This table contains band gaps of 11 crystals that contain oxygen. The values come from PBE+D3 calculations run in GPAW. Structures used here come from an earlier relaxation with PBEsol. The column for mean atomic mass is computed from the formula alone.

```
crystal,structure,mean atomic mass (u),band gap (eV)
SiO2,P6_222,20.0,5.84
Si2GeO6,C222,25.0,4.68
LiGeNO,Pca2_1,27.4,3.53
AlAsO4,I-4,27.7,4.48
LiAgCO3,P2_1/c,29.1,2.02
Li2GeSnN2O2,Pc,33.2,2.35
SiGeSnO6,P2,35.0,2.96
SnO2,P6_222,50.2,2.01
CdSnO3,R-3,55.8,1.16
Lu2O3,P-3m1,79.6,4.11
Bi2SeO2,I4/mmm,105.8,0.52
```

- Band gap and mean atomic mass tend to move in opposite directions here. Crystals with a larger band gap mostly show a lower mean atomic mass.
- The tendency does not hold for Lu2O3 compared with LiAgCO3. With band gap values of 4.11 eV and 2.02 eV, their mean atomic masses are 79.6 u and 29.1 u, so the mean atomic mass of Lu2O3 is higher.
- Separating the 3 crystals that contain silicon from the others gives mean band gaps of 4.49 eV and 2.52 eV, respectively.
- Of all entries, SiO2 shows the largest band gap (5.84 eV) and Bi2SeO2 the smallest (0.52 eV).

Known tendency of PBE+D3: band gaps below the measured ones.